# Results for point defects in crystals that contain silicon: maximum gap near the Fermi level and maximum atomic spin moment

For 9 point defects in crystals that contain silicon, the table shows the maximum gap near the Fermi level and maximum atomic spin moment. These were obtained from mBJ calculations in VASP. All structures had first been relaxed with PBEsol.

```
crystal     crystal structure                            defect  max. gap near the Fermi level (eV)  max. spin moment of an atom (μB)
MgSiO3                   C2/m      Mg vacancy, cell of 29 atoms                                4.63                             0.694
Si3PbO8                    C2  F interstitial, cell of 25 atoms                                4.44                             0.683
Si5GeN8                    Pm        In-doped, cell of 28 atoms                                4.24                             0.381
SnSiO4                   P2_1        Cl-doped, cell of 24 atoms                                4.06                             0.137
CaMgSi2O6                C2/c        Bi-doped, cell of 40 atoms                                3.82                             0.407
Si4GeSnN8                  Pm        Al-doped, cell of 28 atoms                                3.02                             0.467
SiGeO4                   Cmmm      Si vacancy, cell of 23 atoms                                2.96                             0.590
TiSi3O8                  Immm         F-doped, cell of 36 atoms                                2.70                             0.413
Si3Ge2SnN8                 C2        In-doped, cell of 28 atoms                                2.26                             0.498
```

At the top of the range in maximum gap near the Fermi level stands the Mg vacancy in MgSiO3, with 4.63 eV. At the bottom stands In-doped Si3Ge2SnN8, with 2.26 eV. For these crystals, the maximum atomic spin moment and the maximum gap near the Fermi level appear unrelated. Bi-doped CaMgSi2O6 and F-doped TiSi3O8 are close in maximum atomic spin moment (0.407 μB, 0.413 μB). They differ clearly in maximum gap near the Fermi level (3.82 eV, 2.70 eV). The mean maximum gap near the Fermi level is 3.12 eV for the 4 crystals that contain germanium. It is 3.93 eV for the remaining crystals.